## Maximum atomic spin moment and gap between filled and empty levels of selected point defects in crystals that contain oxygen

Using B3LYP within VASP, we calculated the maximum atomic spin moment and gap between filled and empty levels of 10 point defects in crystals that contain oxygen. The results are collected in the table. Structural relaxation preceded the present calculations and was carried out with PBE.

```
crystal     crystal structure                                      defect  max. spin moment of an atom (μB)  gap between filled and empty levels (eV)
ZrO2                 P4_2/nmc                                      25% Ta                             0.715                                     1.129
SnSiO4                   Cmmm                  Cr-doped, cell of 24 atoms                             2.029                                     2.018
LiAlO2               P4_12_12                                     6.25% N                             0.558                                     3.205
Ba2LaSbO6                 R-3                   F-doped, cell of 40 atoms                             0.275                                     1.161
BaSrTi2O6                 R3m  Ti vacancy (site 1 of 2), cell of 29 atoms                             0.838                                     0.000
CsBe2BO3F2                R32                 B vacancy, cell of 35 atoms                             0.776                                     0.000
LuYTa2O8                   P2           Li interstitial, cell of 25 atoms                             0.516                                     0.000
WMoO6                    P4mm                                     16.7% N                             0.522                                     0.000
K3Ta2NbO9               P-3m1                Ta vacancy, cell of 29 atoms                             0.887                                     0.000
ZrHfO4                  P-4m2                Hf vacancy, cell of 23 atoms                             0.682                                     2.205
```

The maximum atomic spin moment and the gap between filled and empty levels do not appear to be correlated in any systematic way for these crystals.